Results for crystals of space group P3m1: mean nearest-neighbour distance and formation energy

Calculated values of mean nearest-neighbour distance and formation energy for 18 crystals of space group P3m1 are given below. All runs used PBE+D3 in CP2K 2026.2.

```
crystal       mean nearest-neighbour distance (Å)  formation energy (eV/atom)
In6AsP5                                      2.58                      -0.275
Zn2SeS                                       2.36                      -0.807
Al4SbAs3                                     2.50                      -0.378
Ga4TeSe3                                     2.49                      -0.524
GaIn2As3                                     2.57                      -0.263
Al6AsP5                                      2.38                      -0.651
HgPbTe2                                      2.92                      -0.213
In3SbAsP                                     2.65                      -0.172
GaAlP2                                       2.37                      -0.565
AlGaInSb3                                    2.72                      -0.116
Zn3HgTe4                                     2.68                      -0.335
ZnSiAsP                                      2.29                      -0.193
Al3Sb2As                                     2.58                      -0.250
Zn5SnS6                                      2.37                      -0.783
AlGaSbAs                                     2.54                      -0.241
Ga3Sb2As                                     2.58                      -0.216
Al2In4Sb3As3                                 2.65                      -0.191
Ga6AsP5                                      2.38                      -0.462
```

The formation energy ranged from -0.807 eV/atom for Zn2SeS up to -0.116 eV/atom for AlGaInSb3. A larger mean nearest-neighbour distance tended to go with a higher formation energy in this table. Against this tendency, the formation energy of Al4SbAs3 (-0.378 eV/atom) was lower than that of ZnSiAsP (-0.193 eV/atom), even though Al4SbAs3 had the larger mean nearest-neighbour distance (2.50 Å against 2.29 Å). The calculations left open whether each of these crystals can be made. Some were only ever described on paper.